The distance to the site's neighbours, substitution energy and change in volume per atom of point defects in crystals that contain sulfur from calculation

Gathered in the table are 11 point defects in crystals that contain sulfur, together with their distance to the site's neighbours, substitution energy and change in volume per atom as calculated with Quantum ESPRESSO using PBE+D3(BJ).

```
crystal    crystal structure                      defect  mean distance to neighbours (Å)  substitution energy (eV)  change in volume (%)
In4Se3S                 P3m1  Zn-doped, cell of 32 atoms                           2.4602                       0.6                  −2.1
In4Te2SeS               P3m1   P-doped, cell of 32 atoms                           2.5589                       1.6                  −0.6
Al4TeSeS2               P3m1  Hg-doped, cell of 32 atoms                           2.6469                       1.5                  −0.7
Sn2SeS3                 P3m1  As-doped, cell of 24 atoms                           2.7288                       1.5                  −0.3
SbSBr                   Pnma  As-doped, cell of 24 atoms                           2.7292                       1.9                   0.6
BiSb3Te5S                R3m  As-doped, cell of 40 atoms                           2.7813                       0.7                  −1.4
Sb2Te2S                   P1  Bi-doped, cell of 30 atoms                           2.7832                      −0.2                   0.7
CuBiSCl2                Cmcm   I-doped, cell of 30 atoms                           2.7889                       1.0                   4.5
Sn2Se3S                 P2/m  Cl-doped, cell of 24 atoms                           2.8074                      −0.6                   0.6
Sb2AsS2                 C2/m  Te-doped, cell of 30 atoms                           2.8296                       0.2                   0.7
Bi4SeS                 P-3m1  Cl-doped, cell of 36 atoms                           3.0059                      −0.9                   1.8
```

The change in volume per atom spans the range from −2.1 % for Zn-doped In4Se3S to 4.5 % for I-doped CuBiSCl2. Taken together, the entries show the change in volume per atom growing with the distance to the site's neighbours in most cases, so that a larger distance to the site's neighbours mostly goes with a larger change in volume per atom. A counterexample is provided by As-doped BiSb3Te5S, whose distance to the site's neighbours is larger than that of P-doped In4Te2SeS (2.7813 Å against 2.5589 Å) while its change in volume per atom is smaller (−1.4 % against −0.6 %). A further exception is found in Cl-doped Sn2Se3S and Bi-doped Sb2Te2S: Cl-doped Sn2Se3S has the larger distance to the site's neighbours (2.8074 Å against 2.7832 Å), yet its change in volume per atom of 0.6 % is smaller than the 0.7 % of Bi-doped Sb2Te2S. The comparison of Bi-doped Sb2Te2S and I-doped CuBiSCl2 is instructive: their distances to the site's neighbours, 2.7832 Å and 2.7889 Å, nearly coincide, yet their changes in volume per atom of 0.7 % and 4.5 % are clearly apart. The 3 crystals that contain bismuth have a mean change in volume per atom of 1.6 %, compared with −0.1 % for the remainder. The energies of the defects, all of which are neutral, are given for the exchange of atoms with the pure elements.